### Calculated mean nearest-neighbour distance, density and density of states near the Fermi level of crystals that contain lanthanum

We computed the mean nearest-neighbour distance, density and density of states near the Fermi level of 14 crystals that contain lanthanum at the rSCAN level in VASP 6.6.1, and the table gathers the values.

```
crystal              mean nearest-neighbour distance (Å)  density (g/cm³)  DOS within 0.2 eV of the Fermi level (states/eV per atom)
LaRe2SiC (Cmcm)                                   2.2388           11.163                                                       0.46
La2InAu2Ge (P3m1)                                 2.8713            9.412                                                       0.55
LaIrGe3 (I4mm)                                    2.5936            9.119                                                       0.28
LaPd2As2 (I4/mmm)                                 2.6871            8.530                                                       0.30
LaCu5 (P6/mmm)                                    2.5970            8.113                                                       0.64
La2VMoN4 (P-6m2)                                  2.2286            8.059                                                       0.38
La2Bi (I4/mmm)                                    3.3762            7.828                                                       1.23
LaAg (CsCl type)                                  3.3027            7.388                                                       0.87
LaFeGe3 (I4mm)                                    2.4625            7.318                                                       0.48
LiLaAg2 (P4/mmm)                                  3.1249            6.428                                                       0.64
LaNi2Si2 (I4/mmm)                                 2.4992            6.405                                                       0.74
LaH2 (fluorite)                                   2.4495            5.171                                                       0.30
LaAl2 (cubic Laves)                               3.0387            4.773                                                       0.58
LaMg2 (cubic Laves)                               3.2829            3.680                                                       0.79
```

At the top end of the density of states near the Fermi level values sits La2Bi with 1.23 states/eV per atom. At the bottom end is LaIrGe3 with 0.28 states/eV per atom. The mean nearest-neighbour distance and the density of states near the Fermi level largely go together in this set: a larger mean nearest-neighbour distance usually comes with a higher density of states near the Fermi level. Compare La2InAu2Ge and LaNi2Si2. La2InAu2Ge has the larger mean nearest-neighbour distance, 2.8713 Å against 2.4992 Å, yet the density of states near the Fermi level of La2InAu2Ge, at 0.55 states/eV per atom, is lower than the 0.74 states/eV per atom of LaNi2Si2. Another case runs against the tendency as well. Although the mean nearest-neighbour distance of LaIrGe3 (2.5936 Å) is larger than that of LaRe2SiC (2.2388 Å), the density of states near the Fermi level of LaIrGe3 is lower than that of LaRe2SiC, with 0.28 states/eV per atom against 0.46 states/eV per atom.